The following table presents the substitution energy, distance to the site's neighbours and change in volume per atom of 16 iron-doped crystals, as calculated with PET-OMat-S using UPET.

```
crystal,crystal structure,defect,substitution energy (eV),mean distance to neighbours (Å),change in volume (%)
OsB2,Pmmn,"Fe-doped, cell of 24 atoms",-0.17,2.1453,-2.105
AlGaPN,P3m1,"Fe-doped, cell of 36 atoms",1.45,2.1961,-0.601
CoNi3Si8,Cmmm,"Fe-doped, cell of 24 atoms",-0.20,2.3011,-0.735
CoNiSi4,P4/mmm,"Fe-doped, cell of 24 atoms",0.36,2.3025,0.043
SnS2,I4_1/amd,"Fe-doped, cell of 24 atoms",0.42,2.3072,-2.171
AlGa5As6,P3m1,"Fe-doped, cell of 36 atoms",1.79,2.4180,-0.440
NbCr2,cubic Laves,"Fe-doped, cell of 24 atoms",0.08,2.4619,-0.522
Al2Pt,antifluorite,"Fe-doped, cell of 48 atoms",2.50,2.4635,-0.836
MnCoTe,half-Heusler,"Fe-doped, cell of 24 atoms",0.38,2.5357,-0.283
Co3IrSi4,R3,"Fe-doped, cell of 32 atoms",-0.03,2.5498,-1.609
Cu,fcc,"Fe-doped, cell of 27 atoms",0.74,2.5518,0.159
PtTeSe,P-3m1,"Fe-doped, cell of 24 atoms",0.83,2.5554,-1.178
ZrHfWMo3,R3m,"Fe-doped, cell of 24 atoms",0.15,2.6290,-1.391
Cu2Sb,P4/nmm,"Fe-doped, cell of 24 atoms",0.30,2.7005,-0.286
Au,fcc,"Fe-doped, cell of 27 atoms",0.47,2.8885,-0.869
Ag,fcc,"Fe-doped, cell of 27 atoms",1.32,2.8946,-0.933
```

The values given here reveal no systematic dependence of the change in volume per atom on the substitution energy. The change in volume per atom ranges from -2.171 % for Fe-doped SnS2 to 0.159 % for Fe-doped Cu.